The table below gives the mean nearest-neighbour distance and ionisation energy of 21 films with (10-10) faces, as calculated with r2SCAN in VASP.

| crystal | crystal structure | film | mean nearest-neighbour distance (Å) | ionisation energy (eV) |
|---|---|---|---|---|
| Zr2HfS6(10-10) | P-3m1 | 8.1 Å | 2.443 | 6.75 |
| BeS(10-10) | wurtzite | 17.7 Å | 2.074 | 6.63 |
| LiGaPb2O6(10-10) | P-31m | 18.7 Å | 1.995 | 6.59 |
| AlInO3(10-10) | P6_3/mmc | 5.7 Å | 1.889 | 6.21 |
| AlGa5N6(10-10) | P31m | 14.3 Å | 1.897 | 6.11 |
| CdS(10-10) | NiAs type | 13.2 Å | 2.700 | 6.01 |
| AlP(10-10) | wurtzite | 6.7 Å | 2.294 | 5.99 |
| CdSe(10-10) | wurtzite | 15.2 Å | 2.618 | 5.96 |
| MgTe(10-10) | NiAs type | 14.5 Å | 2.929 | 5.95 |
| BN(10-10) | wurtzite | 4.4 Å | 1.419 | 5.93 |
| ZnSe(10-10) | P6_3mc | 10.4 Å | 2.385 | 5.82 |
| HgSe(10-10) | P3_121 | 6.2 Å | 2.515 | 5.73 |
| MgO(10-10) | wurtzite | 11.4 Å | 1.927 | 5.63 |
| GaAs(10-10) | wurtzite | 3.4 Å | 2.401 | 5.53 |
| BP(10-10) | wurtzite | 8.3 Å | 1.901 | 5.30 |
| InN(10-10) | wurtzite | 9.3 Å | 2.099 | 5.22 |
| AlN(10-10) | P6_3/mmc | 14.3 Å | 1.887 | 4.74 |
| GaSb(10-10) | wurtzite | 11.4 Å | 2.625 | 4.66 |
| MgZnO2(10-10) | R-3m | 4.3 Å | 1.892 | 4.14 |
| RbFeCl3(10-10) | P6_3/mmc | 12.2 Å | 2.644 | 3.82 |
| ZrSiC2(10-10) | P6_3mc | 11.4 Å | 1.935 | 2.95 |

Of all crystals listed, Zr2HfS6(10-10) has the highest ionisation energy, at 6.75 eV, and ZrSiC2(10-10) the lowest, at 2.95 eV. When the crystals are compared by ionisation energy and by mean nearest-neighbour distance, no clear connection between the two is found.